## Calculated density and volume per atom of crystals that contain carbon

The following values of density and volume per atom for 12 crystals that contain carbon are calculated, not measured. The calculations used PET-MAD-S 1.6 as implemented in UPET. Mean atomic masses are taken from the chemical formula rather than from the calculations.

```json
[
  {"crystal": "HfNbCN", "structure": "P-6m2", "density (g/cm³)": 9.157, "volume per atom (Å³)": 13.5, "mean atomic mass (u)": 74.35},
  {"crystal": "Ta2Nb3CN4", "structure": "I4/mmm", "density (g/cm³)": 10.790, "volume per atom (Å³)": 10.9, "mean atomic mass (u)": 70.87},
  {"crystal": "CdHgC2N4", "structure": "P-3m1", "density (g/cm³)": 5.998, "volume per atom (Å³)": 13.6, "mean atomic mass (u)": 49.13},
  {"crystal": "V2WC3", "structure": "P-62c", "density (g/cm³)": 9.263, "volume per atom (Å³)": 9.6, "mean atomic mass (u)": 53.63},
  {"crystal": "Ta2MoCN2", "structure": "Pm", "density (g/cm³)": 12.120, "volume per atom (Å³)": 11.4, "mean atomic mass (u)": 82.98},
  {"crystal": "Ta2VC3", "structure": "C2/c", "density (g/cm³)": 11.870, "volume per atom (Å³)": 10.5, "mean atomic mass (u)": 74.81},
  {"crystal": "Si3GeSnC3", "structure": "Cm", "density (g/cm³)": 4.682, "volume per atom (Å³)": 13.8, "mean atomic mass (u)": 38.95},
  {"crystal": "Si3PbC4", "structure": "Amm2", "density (g/cm³)": 5.766, "volume per atom (Å³)": 12.2, "mean atomic mass (u)": 42.44},
  {"crystal": "Ti3MoCN", "structure": "Imm2", "density (g/cm³)": 5.819, "volume per atom (Å³)": 12.6, "mean atomic mass (u)": 44.26},
  {"crystal": "Nb3Al2Mo3C4", "structure": "P-3m1", "density (g/cm³)": 7.129, "volume per atom (Å³)": 13.0, "mean atomic mass (u)": 55.71},
  {"crystal": "Si3Ge4Sn2C", "structure": "R3m", "density (g/cm³)": 4.760, "volume per atom (Å³)": 21.8, "mean atomic mass (u)": 62.42},
  {"crystal": "Hf2Ti2NbC5", "structure": "Imm2", "density (g/cm³)": 8.887, "volume per atom (Å³)": 11.3, "mean atomic mass (u)": 60.57}
]
```

On the whole, the density tends to be lower where the volume per atom is larger. HfNbCN does not follow this pattern: its volume per atom is larger than that of Si3PbC4 (13.5 Å³ against 12.2 Å³), yet its density is higher (9.157 g/cm³ against 5.766 g/cm³). Although HfNbCN has the larger volume per atom, it is the denser of the two, because its atoms are heavier on average (74.35 u against 42.44 u for Si3PbC4). Density is mean atomic mass divided by volume per atom, so the heavier atoms more than make up for the extra room. A similar volume per atom does not guarantee a similar density: HfNbCN and CdHgC2N4 have a volume per atom of 13.5 Å³ and 13.6 Å³, but a density of 9.157 g/cm³ and 5.998 g/cm³. The volume per atom ranges from 9.6 Å³ for V2WC3 to 21.8 Å³ for Si3Ge4Sn2C.